## Minimum direct gaps of crystals that contain tellurium

For 14 crystals that contain tellurium, the minimum direct gaps were calculated with mBJ. The calculations were done in VASP. The table shows the results. The crystal structures had been relaxed with PBE before these calculations. The calculations did not produce the mean atomic mass. It was worked out from the formula.

```
crystal,minimum direct gap (eV),mean atomic mass (u)
KLiTe (P4/nmm),3.891,57.88
Mg6Te2SeS3 (P31m),3.159,48.02
Mg4Te3Se (Cm),3.078,69.87
MgCdTe2 (R3m),2.104,97.98
Al2Ag2TeSe3 (C2),2.057,79.28
CdTe (wurtzite),1.712,120.00
Al2Cu2TeSe3 (C2),1.560,68.20
PbTe (rock salt),1.224,167.40
ZnCdHgTe3 (P3m1),0.885,126.86
Ge2SnTe2S (Cm),0.869,91.87
HgZnTe2 (R3m),0.743,130.29
Cu2HgSiTe4 (I-4),0.624,108.27
ZnHg2Te3 (Imm2),0.528,141.56
Sn2TeSe (R-3m),0.152,111.00
```

When the mean atomic mass is higher, the minimum direct gap is usually smaller. One exception can be seen when PbTe is compared with Sn2TeSe. PbTe has the higher mean atomic mass, 167.40 u against 111.00 u. But its minimum direct gap is larger, 1.224 eV against 0.152 eV. Among these crystals, the minimum direct gap is largest for KLiTe, with 3.891 eV. It is smallest for Sn2TeSe, with 0.152 eV.